Table of elastic constant C33, Young's modulus and longitudinal speed of sound for crystals of four elements

For 11 crystals of four elements, the elastic constant C33, Young's modulus and longitudinal speed of sound were calculated with PET-OMAD-S in UPET 0.3.1 and are given in the table.

| crystal | structure | C33 (GPa) | Young's modulus (GPa) | longitudinal speed of sound (km/s) |
|---|---|---|---|---|
| NaGaSnS4 | I-4 | 20.21 | 19.7 | 3.08 |
| HgPb2TeS2 | P3m1 | 22.01 | 15.8 | 2.05 |
| CdSnBiSb | R3m | 48.66 | 26.9 | 2.75 |
| AlGaCdS4 | I-4 | 55.23 | 58.6 | 4.46 |
| Sn2PbSe2S | P3m1 | 65.28 | 61.0 | 3.54 |
| Ga4AsPN2 | P-42m | 175.13 | 166.7 | 6.08 |
| SrZrB4C4 | P4/m | 206.27 | 306.7 | 8.76 |
| InB2SbP2 | P3m1 | 220.10 | 123.5 | 5.60 |
| Ti2Pt2SiGe | P-4m2 | 222.06 | 170.0 | 5.10 |
| MgZnGe2O6 | R3 | 262.66 | 205.4 | 7.08 |
| Mg3ZnGe2O8 | R-3m | 301.54 | 234.8 | 7.82 |

In general, the longitudinal speed of sound is higher where the Young's modulus is higher. An exception appears when CdSnBiSb is compared with NaGaSnS4. With a Young's modulus of 26.9 GPa against 19.7 GPa, CdSnBiSb has the higher Young's modulus, while its longitudinal speed of sound (2.75 km/s) is lower than that of NaGaSnS4 (3.08 km/s). The mean longitudinal speed of sound is 3.28 km/s for the 4 crystals that contain sulfur and 6.17 km/s for the others.